**Defect formation energy, maximum shift of a host atom and outward shift of the neighbours of antimony vacancies from calculation**

We calculate the defect formation energy, maximum shift of a host atom and outward shift of the neighbours of 20 antimony vacancies with PET-OMat-S, using UPET, and collect the results in the table below.

| crystal | crystal structure | defect | defect formation energy (eV) | max. shift of a host atom (Å) | mean outward shift of neighbours (Å) |
|---|---|---|---|---|---|
| In2SbAs | P-4m2 | Sb vacancy, cell of 31 atoms | 1.806 | 0.598 | -0.4 |
| Al2Ga3InSb6 | P3m1 | Sb vacancy (next to 1 Al and 3 Ga), cell of 35 atoms | 2.726 | 0.520 | -0.4 |
| Al2Ga2InSb5 | R3m | Sb vacancy (next to 1 Al and 3 In), cell of 29 atoms | 1.754 | 0.567 | -0.3 |
| Al3Ga2Sb4P | R3m | Sb vacancy (next to 1 Al and 3 Ga), cell of 29 atoms | 2.550 | 0.987 | -0.3 |
| Sb | R-3m | Sb vacancy, cell of 31 atoms | 1.381 | 0.267 | -0.3 |
| Al2GaSb3 | Cm | Sb vacancy (site 1 of 4), cell of 35 atoms | 2.938 | 0.662 | -0.2 |
| Al4Sb2AsP | Cm | Sb vacancy (site 2 of 2), cell of 31 atoms | 2.217 | 0.697 | -0.2 |
| BaCd2Sb2 | P-3m1 | Sb vacancy, cell of 29 atoms | 1.648 | 0.729 | -0.2 |
| AlGa2Sb3 | P3m1 | Sb vacancy (next to 4 Ga), cell of 23 atoms | 2.559 | 0.789 | -0.2 |
| GeSb2Te4 | R-3m | Sb vacancy, cell of 27 atoms | 0.254 | 0.228 | -0.1 |
| InSb | Cmcm | Sb vacancy (next to 6 In), cell of 23 atoms | 0.581 | 1.147 | -0.1 |
| Ba2BiSb2 | Immm | Sb vacancy, cell of 24 atoms | 0.963 | 0.366 | -0.1 |
| CaHfAg2Sb4 | P4mm | Sb vacancy (next to 2 Ca, 2 Hf and 6 Sb), cell of 31 atoms | 0.425 | 0.168 | -0.1 |
| Ti3Sb | Pm-3n | Sb vacancy, cell of 31 atoms | 2.590 | 0.048 | 0.0 |
| Mg3Sb2 | P-3m1 | Sb vacancy, −1.5% biaxial strain in the (0001) plane, cell of 44 atoms | 0.772 | 0.558 | 0.0 |
| La2Sb | I4/mmm | Sb vacancy, cell of 29 atoms | 4.049 | 0.090 | 0.0 |
| NiSbSe | P2_13 | Sb vacancy, cell of 23 atoms | 1.353 | 0.134 | 0.1 |
| PbSb2O6 | P-31m | Sb vacancy, cell of 26 atoms | 11.725 | 0.248 | 0.2 |
| NbSbO4 | Pna2_1 | Sb vacancy, cell of 47 atoms | 4.546 | 1.122 | 0.2 |
| BiSbTe2S | – | Sb vacancy, sheet, cell of 19 atoms | 1.372 | 0.833 | 0.3 |

Of all entries, the Sb vacancy in PbSb2O6 shows the highest defect formation energy (11.725 eV) and the Sb vacancy in GeSb2Te4 the lowest (0.254 eV). If you sort by defect formation energy, the maximum shifts of a host atom come out with no clear pattern.

Each defect carries no charge. Atoms that enter or leave the crystal come from or go to the pure elements.